### Data brief on point defects in crystals that contain silicon: defect formation energy and outward shift of the neighbours

Below are the defect formation energy and outward shift of the neighbours of 15 point defects in crystals that contain silicon, each calculated with PET-MAD-S 1.6 using UPET 0.3.1.

```
crystal       crystal structure                                                                      defect  defect formation energy (eV)  mean outward shift of neighbours (Å)
Si11Sn                       Cm                          Sn-on-Si antisite (site 7 of 11), cell of 36 atoms                          -1.5                                 0.162
Si3Ge5                    P-43m                          Si-on-Ge antisite (next to 4 Ge), cell of 32 atoms                           0.0                                -0.044
Si9C                      I-4m2                                                 C vacancy, cell of 49 atoms                           0.4                                 0.323
Pt2Si3                 P6_3/mmc                                  Si vacancy (6-fold site), cell of 29 atoms                           0.7                                 0.068
Si4GeC3                   P-43m                                                Ge vacancy, cell of 63 atoms                           1.4                                -0.147
W3Si5Ge                      Cm                                  Si vacancy (site 2 of 5), cell of 26 atoms                           1.8                                -0.040
ThSiS                    I4/mmm                                                Si vacancy, cell of 29 atoms                           1.8                                 0.074
Pd2Si                     P-62m                                  Si vacancy (site 1 of 2), cell of 26 atoms                           1.9                                 0.073
ZrSi2                      Cmcm                                                Zr vacancy, cell of 29 atoms                           2.0                                -0.101
SrAl2Si2                  P-3m1                                                Si vacancy, cell of 29 atoms                           2.1                                -0.088
Ti3Pd3Pt2Si8                 Pm                                 Pt vacancy (11-fold site), cell of 31 atoms                           2.4                                -0.060
SiGe3                      P3m1                                  Ge vacancy (site 2 of 6), cell of 31 atoms                           2.6                                -0.301
SiGe4                      C2/m                                  Ge vacancy (site 4 of 4), cell of 29 atoms                           2.7                                -0.378
HfSiSe                   P4/nmm  Si-on-Se antisite, −1% biaxial strain in the (001) plane, cell of 24 atoms                           3.0                                -0.035
Si5Ge5Pb2                  P3m1                                  Si vacancy (site 3 of 5), cell of 35 atoms                           3.5                                -0.416
```

The defect formation energy is highest for the Si vacancy in Si5Ge5Pb2 and lowest for the Sn-on-Si antisite in Si11Sn, at 3.5 eV and -1.5 eV respectively. I see a tendency for a higher defect formation energy to go with a smaller outward shift of the neighbours. It is not without exceptions. The Si-on-Se antisite in HfSiSe and the Ge vacancy in Si4GeC3 do not fit the tendency. With 3.0 eV against 1.4 eV, the Si-on-Se antisite in HfSiSe has the higher defect formation energy, while its outward shift of the neighbours of -0.035 Å is larger than the -0.147 Å of the Ge vacancy in Si4GeC3.

Defect energies are for neutral defects, with atoms exchanged with the pure elements.